The following 7 crystals of space group P3m1 were calculated with PBE in Quantum ESPRESSO 7.5, and the table reports their net spin moment per atom, volume per atom and density. Calculations with PBE usually yield slightly larger volumes than measured, and hence slightly lower densities.

```
crystal    net moment per atom (μB)  volume per atom (Å³)  density (g/cm³)
CaMn2AsP                        0.0                 19.79              4.3
InCoAgPd3                       0.4                 16.05             10.4
Mg4MnS5                         0.5                 22.89              2.3
InCoAgPd                        0.4                 16.63              9.7
Ti2CrCN2                        0.3                  9.46              5.5
MnZn4S5                         0.5                 20.52              3.9
YTiO3                           0.2                 12.13              5.1
```

The volume per atom is largest for Mg4MnS5 and smallest for Ti2CrCN2, with values of 22.89 Å³ and 9.46 Å³ respectively. The densities and volumes per atom broadly run against each other: where the density is higher, the volume per atom is mostly smaller. One departure concerns InCoAgPd3 and Ti2CrCN2. The density is 10.4 g/cm³ for InCoAgPd3 and 5.5 g/cm³ for Ti2CrCN2, while the volume per atom is 16.05 Å³ and 9.46 Å³ respectively, so the volume per atom of InCoAgPd3 is larger despite the higher density. Density is mean atomic mass over volume per atom. For InCoAgPd3, the mean atomic mass of 100.15 u exceeds the 31.29 u of Ti2CrCN2 by enough to make InCoAgPd3 the denser of the two, even though each of its atoms occupies more volume.